The table lists the formation energy and density of 13 crystals that contain iodine, calculated with PBE in the unnamed code. Calculations with PBE usually overestimate volumes slightly. The densities are therefore slightly too low.

| crystal | structure | formation energy (eV/atom) | density (g/cm³) |
|---|---|---|---|
| ZnCuIN | R3m | 0.48 | 6.221 |
| Hg3SI | Pm-3m | 0.00 | 8.053 |
| Cu3IBr2 | P-3m1 | −0.08 | 6.264 |
| Ag3SI | R3 | −0.13 | 6.654 |
| BiSb2I2Br | P2_1 | −0.23 | 5.685 |
| MgZnIN | R3m | −0.25 | 5.452 |
| In2Ag2IBr2Cl | P4mm | −0.52 | 4.239 |
| Pr2Ni2I | P6_3/mmc | −0.74 | 6.814 |
| SrHgPI | Pmm2 | −0.76 | 5.197 |
| Cs2LiPb3I9 | P-3m1 | −0.98 | 4.337 |
| K2Cd2I3Cl3 | P-4m2 | −1.20 | 3.380 |
| Cs2SnI3BrCl2 | Cm | −1.27 | 3.903 |
| CaIF | P6_3/mmc | −2.68 | 2.730 |

The highest density in the table belongs to Hg3SI (8.053 g/cm³), the lowest to CaIF (2.730 g/cm³). On the whole, sorting by formation energy also sorts by density, with some departures. Compare ZnCuIN with Pr2Ni2I: formation energy 0.48 eV/atom against −0.74 eV/atom, density 6.221 g/cm³ against 6.814 g/cm³. The formation energy of ZnCuIN is higher, yet its density is lower. The mean density is 3.841 g/cm³ among the 3 crystals that contain chlorine and 5.741 g/cm³ among the rest.